Density of states near the Fermi level and change in volume per atom of point defects in crystals that contain titanium

The entries in the table are the density of states near the Fermi level and change in volume per atom of 9 point defects in crystals that contain titanium, computed with PBEsol in Quantum ESPRESSO 7.5.

| crystal | crystal structure | defect | DOS within 0.4 eV of the Fermi level (states/eV per atom) | change in volume (%) |
|---|---|---|---|---|
| ZrTiN2 | P-6m2 | Nb-doped, cell of 36 atoms | 0.31 | -0.7 |
| TiSi2 | Fddd | Hf-doped, cell of 36 atoms | 0.35 | 1.3 |
| Zr4TiN5 | R-3m | 6.67% S | 0.36 | 3.1 |
| Sc2TiAgN4 | P-6m2 | 25% C | 0.37 | 1.9 |
| Ti2TaWN4 | P3m1 | O-doped, cell of 32 atoms | 0.39 | 0.2 |
| Ti4CN3 | R-3m | 16.7% O | 0.41 | 0.4 |
| Ti4Si7Ge | C2 | 14.3% Al | 0.44 | 2.1 |
| Ti3N2 | R-3c | 25% C | 0.58 | 1.7 |
| TiTaNb2C2 | P3m1 | Hf-doped, cell of 24 atoms | 0.64 | 0.9 |

Of the crystals listed, Hf-doped TiTaNb2C2 has the highest density of states near the Fermi level, 0.64 states/eV per atom, and Nb-doped ZrTiN2 the lowest, 0.31 states/eV per atom. For these crystals, the change in volume per atom and the density of states near the Fermi level appear to be unrelated.